Listed below are 10 point defects in crystals that contain gallium together with their distance to the site's neighbours and maximum gap near the Fermi level. These quantities were computed with PBE+D3(BJ), and the calculations were run in GPAW.

| crystal | crystal structure | defect | mean distance to neighbours (Å) | max. gap near the Fermi level (eV) |
|---|---|---|---|---|
| Ga4TeSe2S | P3m1 | 6.25% Sn | 2.66 | 0.246 |
| Ga4Se3S | Pm | Br-doped, cell of 32 atoms | 2.65 | 0.856 |
| Ga4TeSe3 | P3m1 | 6.25% Si | 2.40 | 0.208 |
| Ga2BiSbTe6 | P1 | As-doped, cell of 30 atoms | 2.58 | 0.241 |
| Ga2In2SeS3 | P3m1 | Hg-doped, +1.5% biaxial strain in the (0001) plane, cell of 32 atoms | 2.71 | 0.395 |
| GaInSe2 | R3m | Zn-doped, cell of 28 atoms | 2.52 | 0.220 |
| GaSe | R3m | 7.14% Br, −1.5% biaxial strain in the (0001) plane | 2.65 | 1.089 |
| GaS | R-3m | In-doped, cell of 28 atoms | 2.53 | 1.361 |
| GaP | zinc blende | 6.25% Ge | 2.41 | 1.133 |
| Ga2SeS | P3m1 | As-doped, cell of 48 atoms | 2.42 | 0.599 |

Of all the entries, Hg-doped Ga2In2SeS3 shows the largest distance to the site's neighbours (2.71 Å), while Ga4TeSe3 with 6.25% Si shows the smallest distance to the site's neighbours (2.40 Å). The distance to the site's neighbours does not follow the maximum gap near the Fermi level in any recognizable way across the crystals listed.